For 18 films that contain aluminium, the table gives the mean nearest-neighbour distance and surface energy calculated with MACE-MPA-0 in MACE.

```
crystal,crystal structure,film,mean nearest-neighbour distance (Å),surface energy (J/m²)
AlInO3(11-20),R3m,6.6 Å,1.8917,1.10
Al2CS(11-20),R3m,6.8 Å,1.9604,0.98
AlGaAsN(11-20),R3m,3.6 Å,1.9917,0.33
ZrAlC2(110),P4/mmm,4.6 Å,2.1839,1.28
AlCu(010),P2_1/m,5.4 Å,2.4378,1.25
VMn2Al(110),Heusler,10.1 Å,2.4550,2.34
AlIn2As2P(010),Imm2,6.2 Å,2.5188,0.49
La2AlGa3Ni2(100),Cmmm,8.5 Å,2.5833,1.10
Al3Rh(111),Cu3Au type,8.9 Å,2.5947,0.84
La2Al6AuPt(010),Cm,4.3 Å,2.6316,1.15
Al6Cu(100),C2/m,11.2 Å,2.6551,0.80
TiAl3(100),I4/mmm,9.6 Å,2.6928,1.76
Al3In2Sb5(11-20),R3m,6.8 Å,2.6995,0.43
Ti2TaAl3(110),Pmmm,4.6 Å,2.7032,1.65
Ti2AlGa(110),Pmmm,4.6 Å,2.7162,1.52
SrAlSi(11-20),P-6m2,10.6 Å,2.7388,0.90
AlGa(010),Cm,8.9 Å,2.7844,0.66
Al5In2(11-20),R-3m,7.7 Å,2.8018,0.48
```

For this set of crystals, surface energy and mean nearest-neighbour distance vary without any clear connection. Of all entries, VMn2Al(110) has the highest surface energy, at 2.34 J/m², and AlGaAsN(11-20) the lowest, at 0.33 J/m².